### The formation energy, volume per atom and minimum direct gap of crystals that contain nitrogen

Here we compare 11 crystals that contain nitrogen. For each, the table gives the formation energy, volume per atom and minimum direct gap. These were calculated with LDA, using SIESTA.

| crystal | formation energy (eV/atom) | volume per atom (Å³) | minimum direct gap (eV) |
|---|---|---|---|
| CaMg2PN (P4/mmm) | -1.100 | 16.02 | 0.3 |
| CaCN2 (R-3m) | -1.185 | 13.82 | 4.1 |
| AlGaIn3N5 (R3m) | -0.673 | 13.41 | 0.4 |
| AlBAsN (R3m) | -0.833 | 12.18 | 0.8 |
| AlBN2 (P-6m2) | -0.858 | 11.68 | 2.2 |
| Al2GaInN4 (Cm) | -1.255 | 11.67 | 2.0 |
| NaScZn4N4 (P2/m) | -0.764 | 10.86 | 1.2 |
| YAl5N6 (R32) | -1.767 | 10.71 | 2.6 |
| GaAlN2 (Cm) | -1.464 | 10.70 | 3.2 |
| Sc2AlN3 (P-3m1) | -2.276 | 10.00 | 1.7 |
| AlN (NiAs type) | -1.650 | 8.28 | 5.5 |

Of all crystals in the table, CaMg2PN has the largest volume per atom, at 16.02 Å³. The smallest volume per atom belongs to AlN, at 8.28 Å³. A higher formation energy usually means a larger volume per atom in this table. The link is a tendency, not an exact one.

NaScZn4N4 and CaCN2 do not fit the tendency. NaScZn4N4 has a higher formation energy (-0.764 eV/atom, against -1.185 eV/atom for CaCN2). Its volume per atom is smaller all the same (10.86 Å³, against 13.82 Å³). AlGaIn3N5 and CaMg2PN give another counterexample. Here AlGaIn3N5 has a higher formation energy than CaMg2PN, at -0.673 eV/atom versus -1.100 eV/atom. But the volume per atom of AlGaIn3N5 is smaller, at 13.41 Å³ versus 16.02 Å³. Split the table into two groups. The 8 crystals that contain aluminium average 11.08 Å³ in volume per atom. The rest average 13.57 Å³.